Table of Fermi velocity and density of states at the Fermi level for crystals of three elements

Listed below are 17 crystals of three elements together with their Fermi velocity and density of states at the Fermi level, as obtained from calculations with PBE in VASP. Prior to these calculations, the structures had been relaxed with PBEsol. The column for mean atomic mass requires no calculation, since it is determined by the chemical formula.

| crystal | mean Fermi velocity (×10⁵ m/s) | DOS at the Fermi level (states/eV per atom) | mean atomic mass (u) |
|---|---|---|---|
| HgSnPb2 (Cm) | 10.384 | 0.49 | 183.4 |
| TaWC2 (R-3m) | 7.727 | 0.37 | 97.2 |
| NiPdGe2 (P4mm) | 6.583 | 0.30 | 77.6 |
| TaMoC2 (R-3m) | 6.148 | 0.43 | 75.2 |
| TaNbN2 (P-6m2) | 4.531 | 0.19 | 75.5 |
| V2CO (R-3m) | 4.150 | 0.52 | 32.5 |
| CaZrSi2 (Amm2) | 4.107 | 0.47 | 46.9 |
| SrZrSi2 (Amm2) | 3.985 | 0.51 | 58.8 |
| TiPdGe2 (Pmm2) | 3.653 | 0.62 | 74.9 |
| TaAl2Cu (I-4m2) | 3.608 | 0.72 | 74.6 |
| TaAl2Ir (I-4m2) | 3.513 | 0.56 | 106.8 |
| TaAl2Ni (I-4m2) | 3.359 | 0.74 | 73.4 |
| CoPdGe2 (Pmm2) | 2.874 | 0.64 | 77.7 |
| Mn2FePd (P4/mmm) | 2.828 | 0.69 | 68.0 |
| Mn2FeCo (P4/mmm) | 2.585 | 0.81 | 56.2 |
| Mn2FeNi (P4/mmm) | 2.463 | 0.93 | 56.1 |
| MnFe2Co (P4/mmm) | 2.146 | 1.01 | 56.4 |

Ordering the crystals by density of states at the Fermi level shows that the Fermi velocity mostly runs the other way. Those with a higher density of states at the Fermi level usually have a lower Fermi velocity. A counterexample is provided by HgSnPb2 and TaNbN2. The former has the higher density of states at the Fermi level, 0.49 states/eV per atom as opposed to 0.19 states/eV per atom, but the higher Fermi velocity, 10.384 ×10⁵ m/s as opposed to 4.531 ×10⁵ m/s. Of all crystals listed, MnFe2Co shows the highest density of states at the Fermi level (1.01 states/eV per atom). At the other end of the range stands TaNbN2, with 0.19 states/eV per atom.